Band gaps of crystals of three elements

Below you'll find the band gaps of 10 crystals of three elements. Everything was calculated in VASP at the rMGGAC level. For the structures, we started from ones relaxed with HSE06. The mean atomic mass follows directly from the chemical formula, so no calculation was needed for it.

```
crystal,mean atomic mass (u),band gap (eV)
RbKS (P4/nmm),52.21,3.234
MgCdSe2 (P-4m2),73.66,2.809
LaAlO3 (R-3c),42.78,4.605
Mg5TeS4 (I4/m),37.74,3.160
AlBiO3 (R-3c),56.79,3.056
CaSiO3 (cubic perovskite),23.23,5.341
CdGeP2 (I-42d),61.75,1.990
CsRbS (P4/nmm),83.48,3.008
GaCuS2 (R-3m),49.35,1.385
RbLiS (P4/nmm),41.49,4.115
```

Crystals with a higher mean atomic mass mostly have a smaller band gap. One exception is CsRbS against GaCuS2: CsRbS has the higher mean atomic mass (83.48 u versus 49.35 u), but its band gap is larger, 3.008 eV versus 1.385 eV.